Mean nearest-neighbour distance and band gap of single layers that contain arsenic

The table lists mean nearest-neighbour distance and band gap for 9 single layers that contain arsenic, calculated with PBE+D3(BJ) in CP2K 2026.2.

| crystal | mean nearest-neighbour distance (Å) | band gap (eV) |
|---|---|---|
| GaAs | 2.37 | 0.00 |
| SiPbAs2 | 2.46 | 0.26 |
| SnPbAs2 | 2.68 | 0.71 |
| BAs | 1.95 | 0.76 |
| PbAsSe | 2.58 | 0.88 |
| SnAsSe | 2.54 | 1.76 |
| GeAsSe | 2.41 | 1.89 |
| AsI3 | 2.88 | 2.21 |
| As2O3 | 1.83 | 3.86 |

A plot of band gap against mean nearest-neighbour distance for these crystals would show scatter rather than a trend. For GaAs, the mean nearest-neighbour distance is 2.37 Å and the band gap is 0.00 eV. For GeAsSe, they are 2.41 Å and 1.89 eV. The mean nearest-neighbour distances nearly agree, while the band gaps do not.